## Computed mean nearest-neighbour distance, minimum direct gap and surface energy for films that contain oxygen

The mean nearest-neighbour distance, minimum direct gap and surface energy of 8 films that contain oxygen are given below. Each value is a calculated result. The calculations used PBE+D3(BJ) in SIESTA 5.4.2.

| crystal | crystal structure | film | mean nearest-neighbour distance (Å) | minimum direct gap (eV) | surface energy (J/m²) |
|---|---|---|---|---|---|
| Ag2O(111) | Pn-3m | 5.6 Å | 2.09 | 0.717 | 0.845 |
| ZnCdO2(11-20) | R3m | 5.0 Å | 1.98 | 1.201 | 1.142 |
| GaInO3(0001) | R-3 | 9.4 Å | 2.01 | 1.739 | 1.355 |
| RbAlO2(010) | Pna2_1 | 4.0 Å | 1.97 | 2.286 | 1.394 |
| Li2O(110) | antifluorite | 11.5 Å | 1.96 | 3.797 | 1.634 |
| KCaCO3F(11-20) | P-6m2 | 5.1 Å | 1.79 | 4.414 | 0.670 |
| MgSiO3(0001) | R-3 | 9.2 Å | 1.82 | 5.035 | 1.496 |
| Li2SO4(100) | P2_1/c | 8.1 Å | 1.63 | 5.976 | 0.486 |

Of all crystals here, Ag2O(111) has the largest mean nearest-neighbour distance. Its value is 2.09 Å. The smallest mean nearest-neighbour distance is that of Li2SO4(100), at 1.63 Å. Crystals with a larger minimum direct gap mostly have a smaller mean nearest-neighbour distance. This is a tendency, not a strict rule. Compare GaInO3(0001) with ZnCdO2(11-20). The minimum direct gap is larger for GaInO3(0001), at 1.739 eV against 1.201 eV. The mean nearest-neighbour distance of GaInO3(0001), 2.01 Å, is nevertheless larger than that of ZnCdO2(11-20), 1.98 Å.